Point defects in crystals that contain cadmium: change in volume per atom, maximum gap near the Fermi level and distance to the site's neighbours

This table lists change in volume per atom, maximum gap near the Fermi level and distance to the site's neighbours for 9 point defects in crystals that contain cadmium, all calculated with PBEsol in VASP.

```
crystal,crystal structure,defect,change in volume (%),max. gap near the Fermi level (eV),mean distance to neighbours (Å)
CdS,wurtzite,"Sb-doped, cell of 36 atoms",1.780,0.5,2.7270
Cd2SeS,R3m,"14.3% As, −3% biaxial strain in the (0001) plane",0.806,0.5,2.5448
MgZnCdO3,Cm,"Br-doped, cell of 24 atoms",7.196,0.6,2.5944
ZnCd2Te3,Imm2,6.67% As,-1.792,0.7,2.4948
CdTe,wurtzite,"Mg-doped, cell of 36 atoms",-0.132,0.8,2.7890
MgZn2CdSe4,Pm,12.5% Ga,1.324,0.8,2.5654
MgCdS2,R3m,"As-doped, cell of 28 atoms",1.207,1.2,2.6042
MgCdSeS,R3m,25% Br,3.869,1.4,2.8204
Sr5CdO6,Pmmm,"La-doped, cell of 24 atoms",2.488,1.9,2.4522
```

The range of change in volume per atom runs from -1.792 % for ZnCd2Te3 with 6.67% As up to 7.196 % for Br-doped MgZnCdO3. Between maximum gap near the Fermi level and change in volume per atom there's no clear relation in this table. Of the crystals listed, 4 contain magnesium. Their change in volume per atom averages 3.399 %, against 0.630 % for the remaining ones.